This table collects calculated values of gap between filled and empty levels and maximum atomic spin moment for 7 point defects in crystals that contain boron. The calculations used PBEsol as implemented in GPAW 26.7.0.

```
crystal   crystal structure                                     defect  gap between filled and empty levels (eV)  max. spin moment of an atom (μB)
AlBO3                  R-3c                 Si-doped, cell of 40 atoms                                       0.8                              0.32
FeBO3                  R-3c                 In-doped, cell of 40 atoms                                       0.7                              3.88
SrB4S7               Pmn2_1                                   7.14% As                                       0.5                              0.28
BPO4                    I-4                 Si-doped, cell of 30 atoms                                       0.0                              0.12
MgTiB2O6                R-3        Mg-on-Ti antisite, cell of 40 atoms                                       0.0                              0.12
AlInB4N6                 Cm  B vacancy (site 4 of 4), cell of 35 atoms                                       0.0                              0.14
B6O                    R-3m                                    12.5% N                                       0.0                              0.17
```

Crystals with a larger maximum atomic spin moment tend to have a larger gap between filled and empty levels as well. The tendency does not hold for In-doped FeBO3 and Si-doped AlBO3. Although the maximum atomic spin moment is larger for In-doped FeBO3, at 3.88 μB compared with 0.32 μB, its gap between filled and empty levels of 0.7 eV is smaller than the 0.8 eV of Si-doped AlBO3.